For 13 crystals of four elements, the table lists effective electron mass and minimum direct gap as calculated at the LDA level in GPAW. The geometries come from a prior relaxation with PBEsol. The mean atomic mass needs no calculation. I derived it from the formula of each crystal.

\begin{tabular}{lrrrr}
\hline
crystal & structure & mean atomic mass (u) & electron mass (mₑ) & minimum direct gap (eV) \\
\hline
CsCdAs3O6 & R3 & 51 & 0.889 & 2.570 \\
Sr2TiPbO6 & P4mm & 53 & 0.326 & 1.428 \\
NaCNO & R3m & 16 & 0.649 & 4.358 \\
Sr2HfTiO6 & P4/mmm & 50 & 0.605 & 2.494 \\
Mg2ZnCdSe4 & Pm & 68 & 0.112 & 1.209 \\
ZrHfPb2O6 & I4mm & 78 & 0.319 & 2.532 \\
Ba2HfTiO6 & Amm2 & 60 & 2.186 & 3.013 \\
BaSr2Ti3O9 & P-3m1 & 40 & 0.542 & 2.025 \\
Cd6TeSe3S2 & P31m & 92 & 0.061 & 0.597 \\
Sn2Pb4P2O13 & Imm2 & 64 & 0.238 & 1.383 \\
MgAl4HgO8 & F-43m & 33 & 0.301 & 2.493 \\
HfCu2HgS4 & I-42m & 79 & 0.489 & 0.796 \\
Mg2ZnCdTe4 & Pm & 92 & 0.101 & 1.119 \\
\hline
\end{tabular}

As a rule, a larger effective electron mass goes with a larger minimum direct gap in this table, with some exceptions. BaSr2Ti3O9 goes against this. Its effective electron mass is larger than that of ZrHfPb2O6 (0.542 mₑ against 0.319 mₑ), yet its minimum direct gap is smaller (2.025 eV against 2.532 eV). Among the 9 entries that contain oxygen, the minimum direct gap averages 2.477 eV. The remaining crystals average 0.930 eV. At the top end of minimum direct gap is NaCNO with 4.358 eV. At the bottom end is Cd6TeSe3S2 with 0.597 eV.